## Films with (110) faces: calculated surface energy, work function, mean nearest-neighbour distance and density of states near the Fermi level

The table lists surface energy, work function, mean nearest-neighbour distance and density of states near the Fermi level for 14 films with (110) faces, all calculated at the PBEsol level with GPAW.

```
crystal	crystal structure	film	surface energy (J/m²)	work function (eV)	mean nearest-neighbour distance (Å)	DOS within 0.2 eV of the Fermi level (states/eV per atom)
Al2CoCu(110)	P4/mmm	8.0 Å	1.8	4.79	2.437	0.55
Ru2SiGe(110)	P4/mmm	8.3 Å	1.7	4.90	2.501	0.48
NiRu(110)	P4/mmm	10.9 Å	3.0	5.02	2.505	1.51
NiW(110)	P4/mmm	7.5 Å	3.0	4.51	2.518	0.93
Li2GaAu(110)	F-43m	6.5 Å	1.0	3.77	2.590	0.38
IrRu(110)	P4/mmm	11.4 Å	3.5	5.37	2.608	1.18
VWGe4(110)	C2/m	12.2 Å	1.8	4.87	2.615	0.57
ScGe(110)	Cmcm	11.1 Å	1.8	2.57	2.649	0.56
Ta2NbIr(110)	Heusler	6.8 Å	2.9	4.63	2.706	0.99
ZrRu(110)	CsCl type	9.1 Å	2.3	4.34	2.722	0.74
Nb(110)	bcc	18.5 Å	2.3	4.63	2.793	1.35
Ag5Au4(110)	I4/mmm	12.2 Å	1.1	4.82	2.852	0.30
Li(110)	fcc	9.2 Å	0.6	3.08	3.035	0.58
YAl(110)	CsCl type	15.1 Å	1.2	3.43	3.075	0.50
```

- The surface energy mostly follows the density of states near the Fermi level: the higher the one, the higher the other, with some exceptions.
- Compare Li(110) with Ru2SiGe(110). The density of states near the Fermi level of Li(110) is 0.58 states/eV per atom, that of Ru2SiGe(110) 0.48 states/eV per atom, and yet the surface energy of Li(110) (0.6 J/m²) is lower than that of Ru2SiGe(110) (1.7 J/m²).
- Splitting the table, the 4 crystals that contain ruthenium give a mean surface energy of 2.6 J/m², and the remaining ones 1.8 J/m².